Calculated density, longitudinal speed of sound and estimated Vickers hardness of crystals that contain arsenic

We calculated the density, longitudinal speed of sound and estimated Vickers hardness of 19 crystals that contain arsenic. The method was PET-OMat-S. The calculations ran in UPET.

```
crystal       structure  density (g/cm³)  longitudinal speed of sound (km/s)  estimated Vickers hardness (GPa)
Al7As2P3N2         Imm2             3.04                               7.309                              7.79
Al3As2P            Imm2             3.21                               6.290                              6.24
Al2InAsN2         I-4m2             4.70                               6.119                              7.50
Al3Ga3AsN5           Cm             4.72                               7.361                             12.82
Ga3As2P            P3m1             4.73                               5.002                              6.18
Al3GaIn4As8       I-4m2             4.75                               4.515                              4.65
GaIn4As2P3         Imm2             4.84                               4.483                              4.65
AlIn4As4P          Imm2             4.92                               4.316                              4.34
AlGa2InSb3As         Cm             5.01                               3.997                              3.88
Ga3AsPN            P2_1             5.05                               5.667                              8.38
AlGa3In4As8       I-4m2             5.05                               4.280                              4.48
Ga6SbAs5             Cm             5.10                               4.455                              5.30
Ga2InBAs4          P3m1             5.18                               4.555                              4.97
B4Sb2AsP             Pm             5.29                               6.877                             15.13
InAs           wurtzite             5.31                               3.899                              3.76
Ga4In4Sb5As3       Pmm2             5.32                               3.777                              3.63
In4SbAs3           Pmm2             5.34                               3.750                              3.45
In3AsPN            P3m1             5.41                               4.273                              4.06
Ga6AsN5            P31m             5.85                               6.518                             12.76
```

The highest longitudinal speed of sound in the table belongs to Al3Ga3AsN5, at 7.361 km/s. The lowest belongs to In4SbAs3, at 3.750 km/s. Crystals with a higher longitudinal speed of sound mostly have a higher estimated Vickers hardness as well. Not every pair follows the trend. For Al7As2P3N2, the longitudinal speed of sound is 7.309 km/s and the estimated Vickers hardness is 7.79 GPa. For Ga6AsN5, they are 6.518 km/s and 12.76 GPa. So Al7As2P3N2 has the higher longitudinal speed of sound but the lower estimated Vickers hardness.